**Maximum atomic spin moments of crystals that contain cobalt**

The table lists the maximum atomic spin moments of 14 crystals that contain cobalt, calculated with r2SCAN+rVV10 in VASP. A relaxation with PBEsol precedes these calculations and supplies the structures. Unlike the other columns, the mean atomic mass comes from the formula alone, not from the calculations. Calculations of this kind do not show whether all of these crystals can be made, and some of them exist only on paper.

| crystal | structure | max. spin moment of an atom (μB) | mean atomic mass (u) |
|---|---|---|---|
| MnCoP | Pnma | 3.1 | 48.28 |
| CoAgPdSn | Pm | 1.8 | 97.98 |
| Co2Ni2Rh | Immm | 1.9 | 67.63 |
| Co2Ir | CdI2 type | 1.9 | 103.36 |
| VCo2Sn | Heusler | 1.2 | 71.88 |
| Co4GeSn | P-6m2 | 1.4 | 71.18 |
| Li4TaCo3O8 | R-3m | 2.8 | 32.09 |
| Co3Au3Sn2 | Amm2 | 1.8 | 125.64 |
| CoCuRh4O8 | F-43m | 2.6 | 47.29 |
| ZnCo2As | Heusler | 0.9 | 64.54 |
| Li2CoSe2 | P-4m2 | 2.4 | 46.15 |
| MnCo6Pt | Fm-3m | 3.5 | 75.45 |
| Al5Co3 | Im-3m | 0.7 | 38.96 |
| CoIr | P4/mmm | 1.3 | 125.58 |

We find no clear pattern between the maximum atomic spin moment and the mean atomic mass in these crystals.